The table summarizes WC results from PySCF 2.15.1 for the work function and density of states near the Fermi level of 8 films with (110) faces. We used crystal structures relaxed earlier with PBE.

```
crystal	crystal structure	film	work function (eV)	DOS within 0.2 eV of the Fermi level (states/eV per atom)
K(110)	bcc	7.5 Å	2.4	0.887
Li2CuGe(110)	F-43m	8.5 Å	4.0	0.378
KPb2(110)	–	11 Å, Pb at the surface	4.4	1.372
NbAu(110)	–	9 Å, Au at the surface	4.7	0.884
AlPt(110)	CsCl type	6.6 Å	4.8	0.390
Nb(110)	bcc	14.0 Å	4.9	1.418
TaNb3(110)	Fm-3m	11.7 Å	4.9	1.438
CuAu(110)	P4/mmm	8.1 Å	5.1	0.310
```

No obvious connection between the work function and the density of states near the Fermi level emerges from these values. Of all entries, CuAu(110) shows the largest work function, 5.1 eV, and K(110) the smallest, 2.4 eV.